All values below are calculated results, not measurements: minimum optical phonon frequency and net spin moment per atom of 20 crystals with the Heusler structure, obtained with PBE using the unnamed code.

```
crystal  min. optical phonon at Γ (cm⁻¹)  net moment per atom (μB)
CrCo2Si                           239.37                     1.000
FeCo2Si                           235.43                     1.362
VCo2Si                            232.12                     0.743
MnFe2Ge                           222.15                     0.753
MnCo2Ge                           211.25                     1.250
Co2RuSi                           200.78                     1.006
Al2CoNi                           197.56                     0.207
MnRh2Ge                           159.42                     1.184
MnNi2Hg                           155.69                     1.145
MnInNi2                           146.86                     1.060
TiAl2Pt                           135.76                     0.528
Zn2RhRu                           134.62                     0.230
MnNi2Ge                           131.20                     0.984
MnNi2Sn                           129.60                     1.024
Ni2WSb                            108.43                     0.250
VNi2Sb                            102.90                     0.407
MnPd2Ge                            98.23                     1.036
MnAg2Sn                            95.09                     1.049
GdLuIn2                            93.46                     1.805
TiCo2Bi                            80.48                     0.459
```

Knowing the net spin moment per atom of a crystal here tells you little about its minimum optical phonon frequency. With net spin moment per atom at 1.000 μB and 0.984 μB, CrCo2Si and MnNi2Ge are almost equal there, yet their minimum optical phonon frequency differs: 239.37 cm⁻¹ against 131.20 cm⁻¹. The net spin moment per atom of GdLuIn2 is the largest in the set (1.805 μB), and that of Al2CoNi is the smallest (0.207 μB).